## Calculated volume per atom and density of crystals that contain gold

Listed below are 16 crystals that contain gold with their volume per atom and density. The values were calculated in VASP 6.6.1 at the PBE level.

```
crystal      structure  volume per atom (Å³)  density (g/cm³)
Na3Au            Fm-3m                 24.79              4.5
Cs2InAuBr6      I4/mmm                 37.99              4.6
LiSc2AuO4         C2/m                 13.60              5.5
Rb3Au3Sb2         R-3m                 35.20              6.4
ScAuSeS            R3m                 20.68              7.1
AuGe2SbTe5        P3m1                 28.09              7.2
AuSn2AsO6         Pmm2                 13.67              7.4
ScAuGe        P4_2/mmc                 21.63              8.0
InAuSn2        Heusler                 24.87              9.2
Ag2AuAs           Cmcm                 21.00              9.6
La2Au3Sb          Pmm2                 26.00             10.5
Nb6AuIr           Pm-3                 17.50             11.2
BaAu4Bi2          R-3m                 28.08             11.3
InAu              Cmmm                 21.80             11.9
AuPt3Sn2Bi2       P3m1                 23.06             12.9
In2Au3Pd3         R-3m                 17.79             13.3
```

The calculated density was highest for In2Au3Pd3 (13.3 g/cm³) and lowest for Na3Au (4.5 g/cm³). No clear relation between the density and the volume per atom was seen in this table. Density was taken as the mean atomic mass in u divided by the volume per atom in Å³, multiplied by 1.6605 to give g/cm³.